For 9 crystals with the fluorite structure, the density, band gap and lattice parameter a were computed at the TPSS level with VASP. The results are collected in the table. Mean atomic masses are obtained from the formulas alone and were not calculated.

| crystal | mean atomic mass (u) | density (g/cm³) | band gap (eV) | a (Å) |
|---|---|---|---|---|
| BaI2 | 130.4 | 4.495 | 3.9 | 8.33 |
| ZrO2 | 41.1 | 6.151 | 3.4 | 5.11 |
| SnO2 | 50.2 | 7.567 | 0.2 | 5.10 |
| LaH2 | 47.0 | 5.245 | 0.0 | 5.63 |
| NiCu2 | 61.9 | 7.791 | 0.0 | 5.41 |
| CoSi2 | 38.4 | 5.082 | 0.0 | 5.32 |
| TiH2 | 16.6 | 3.877 | 0.0 | 4.40 |
| NiPt2 | 149.6 | 15.916 | 0.0 | 5.72 |
| NiSi2 | 38.3 | 4.862 | 0.0 | 5.39 |

The lattice parameter a ranges from 4.40 Å for TiH2 to 8.33 Å for BaI2. Crystals with a higher mean atomic mass tend to have a larger lattice parameter a as well. An exception is formed by SnO2 and NiSi2: the mean atomic mass of SnO2 (50.2 u) is higher than that of NiSi2 (38.3 u), yet its lattice parameter a (5.10 Å) is smaller than that of NiSi2 (5.39 Å).